### Crystals of space group P-3m1 that contain oxygen: density, volume per atom and band gap

We calculated the density, volume per atom and band gap of 8 crystals of space group P-3m1 that contain oxygen with r2SCAN, using the unnamed plane-wave code, and list them in the table.

```
crystal   density (g/cm³)  volume per atom (Å³)  band gap (eV)
AlH2O2               2.38                   8.5           0.00
Sn3O2                5.88                  21.9           0.00
NiO2                 5.21                   9.6           1.47
RbScS2O8             2.80                  15.9           4.75
Mg2ZnO3              4.75                   9.4           3.90
Mg3H4O5              2.61                   8.3           4.63
Ga2O3                5.87                  10.6           3.12
Al3O2                2.93                  12.8           0.00
```

In this table, the density and the band gap show no clear relation to each other.